Below are the electron affinity, ionisation energy and minimum direct gap of 10 films with (100) faces that contain oxygen. All values were calculated with r2SCAN in VASP 6.6.1. Structural relaxation had been done separately, with PBE.

```
crystal       crystal structure                     film  electron affinity (eV)  ionisation energy (eV)  minimum direct gap (eV)
Sr2PdO3(100)               Immm                    3.6 Å                     0.9                    1.67                    0.913
Mg5CdO6(100)               C2/m                    9.2 Å                     3.1                    4.59                    1.487
MgPbO2(100)              P4/nmm                    9.6 Å                     3.3                    5.14                    1.798
SrHfO3(100)              I4/mcm                    5.8 Å                     1.4                    5.54                    4.224
Hf2SeO3(100)                  –  10 Å, Se at the surface                     4.8                    6.00                    1.241
YNbO4(100)                 P2_1                   15.6 Å                     3.9                    7.11                    3.273
SnSiO4(100)             P-42_1m                    9.1 Å                     5.4                    7.78                    2.386
HfSnO4(100)             P-42_1m                    9.7 Å                     5.4                    8.22                    2.869
SiGeO4(100)             P-42_1m                    6.5 Å                     5.4                    8.93                    3.516
SiO2(100)                rutile                    6.3 Å                     3.9                    9.16                    5.332
```

Of all entries, the minimum direct gap was largest for SiO2(100) (5.332 eV) and smallest for Sr2PdO3(100) (0.913 eV). Where the ionisation energy was higher, the minimum direct gap was usually larger too. One exception was SnSiO4(100): its ionisation energy was higher than that of SrHfO3(100) (7.78 eV against 5.54 eV), yet its minimum direct gap was smaller (2.386 eV against 4.224 eV). The mean minimum direct gap was 3.745 eV for the 3 crystals that contain silicon, against 2.258 eV for the rest.